**Volume per atom, longitudinal speed of sound, formation energy and density of crystals of space group Immm that contain oxygen**

We now look at 11 crystals of space group Immm that contain oxygen. Their volume per atom, longitudinal speed of sound, formation energy and density, as given below, come from MACE-MPA-0 calculations carried out in MACE.

```
crystal      volume per atom (Å³)  longitudinal speed of sound (km/s)  formation energy (eV/atom)  density (g/cm³)
Ta3NbAl4O16                 10.64                               7.290                     −3.0072            6.501
BaSrCu6O8                   14.79                               4.875                     −1.2365            5.154
SiGeSn2O8                   10.65                               7.561                     −1.9653            6.056
K2TiO3                      13.98                               6.194                     −2.1469            3.446
TaNbAl2O8                   10.66                               7.589                     −2.9588            5.916
Ce2HfO6                     12.68                               5.947                     −3.6022            8.072
K2MgO2                      18.68                               4.531                     −1.6487            2.392
Lu2TaNbO8                   13.03                               5.992                     −3.3004            7.987
Na2TiO3                     10.99                               7.774                     −2.4237            3.572
Li2TiO3                      8.92                               8.364                     −2.7460            3.406
ZrHf2SnO8                   12.89                               6.541                     −3.1558            7.459
```

There is a general tendency for the longitudinal speed of sound to be lower in crystals whose volume per atom is larger. An exception appears with Na2TiO3 and Ta3NbAl4O16. The longitudinal speed of sound of Na2TiO3 is higher (7.774 km/s, against 7.290 km/s for Ta3NbAl4O16), even though Na2TiO3 has the larger volume per atom (10.99 Å³, against 10.64 Å³). Averaged over the 3 crystals that contain titanium, the longitudinal speed of sound is 7.444 km/s, compared with 6.291 km/s for the remaining crystals.